**Mean nearest-neighbour distance and formation energy of crystals of space group P6_3/mcm**

For 12 crystals of space group P6_3/mcm, the table reports the mean nearest-neighbour distance and formation energy. These are calculated values: Quantum ESPRESSO 7.5 was used with PBE throughout. The column with the mean atomic mass is derived from the formula of each crystal rather than calculated.

| crystal | mean nearest-neighbour distance (Å) | mean atomic mass (u) | formation energy (eV/atom) |
|---|---|---|---|
| Nb5P6 | 2.5086 | 59.1 | -0.70 |
| Sc5Ru3 | 2.7018 | 66.0 | -0.43 |
| Ta5Si3 | 2.6107 | 123.6 | -0.50 |
| Sc5Pb3 | 2.9684 | 105.8 | -0.47 |
| Nb5N6 | 2.1562 | 49.9 | -1.13 |
| V5Si3 | 2.4488 | 42.4 | -0.54 |
| Sc5CoSb3 | 2.7874 | 72.1 | -0.75 |
| Sc5Sn3 | 2.9347 | 72.6 | -0.68 |
| Mo5Si3 | 2.5153 | 70.5 | -0.31 |
| Sc5Ge3 | 2.7710 | 55.3 | -0.84 |
| Li2Se3C | 2.1757 | 43.8 | -0.30 |
| Li2CO3 | 1.5863 | 12.3 | -1.86 |

Of all crystals in the table, Sc5Pb3 has the largest mean nearest-neighbour distance (2.9684 Å) and Li2CO3 the smallest (1.5863 Å). The mean atomic mass and the mean nearest-neighbour distance tend to go together in this table: a higher mean atomic mass usually comes with a larger mean nearest-neighbour distance. Ta5Si3 and Sc5CoSb3 go against this tendency. The mean atomic mass of Ta5Si3 (123.6 u) is higher than that of Sc5CoSb3 (72.1 u), yet its mean nearest-neighbour distance (2.6107 Å) is smaller than the mean nearest-neighbour distance of Sc5CoSb3 (2.7874 Å). The series Sc5Ge3 2.7710 Å, Sc5Sn3 2.9347 Å, Sc5Pb3 2.9684 Å replaces one element by the next heavier member of its group each time. The mean nearest-neighbour distance increases at each step.